### Crystals of space group Fm-3m that contain antimony: band gap and lattice parameter a

The table that follows gathers 9 crystals of space group Fm-3m that contain antimony together with their band gap and lattice parameter a. The values are not measured but calculated, with PBEsol as implemented in the unnamed plane-wave code.

<table>
<tr><th>crystal</th><th>band gap (eV)</th><th>a (Å)</th></tr>
<tr><td>ScCd2SbO6</td><td>0.000</td><td>7.94</td></tr>
<tr><td>Cs2AgSbCl6</td><td>1.125</td><td>10.57</td></tr>
<tr><td>ScHg2SbO6</td><td>0.000</td><td>7.99</td></tr>
<tr><td>Cs2LiSbI6</td><td>1.657</td><td>11.79</td></tr>
<tr><td>ScZn2SbO6</td><td>0.000</td><td>7.88</td></tr>
<tr><td>Cs2InSbBr6</td><td>0.000</td><td>11.51</td></tr>
<tr><td>K2AgSbCl6</td><td>1.077</td><td>10.48</td></tr>
<tr><td>Rb2SbCl6</td><td>0.000</td><td>10.11</td></tr>
<tr><td>Pt7Sb</td><td>0.000</td><td>7.94</td></tr>
</table>

By and large, lattice parameter a and band gap move in the same direction in this table. A counterexample: Cs2InSbBr6 (lattice parameter an 11.51 Å, band gap 0.000 eV) and K2AgSbCl6 (lattice parameter a 10.48 Å, band gap 1.077 eV). The lattice parameter a of Cs2InSbBr6 is larger, yet its band gap is smaller. Along ScZn2SbO6 7.88 Å, ScCd2SbO6 7.94 Å, ScHg2SbO6 7.99 Å, with one element replaced by the next one down its group each time, the lattice parameter a increases without interruption.

I should add that these calculations say nothing about whether each of these crystals can actually be made. Some are known only from calculations.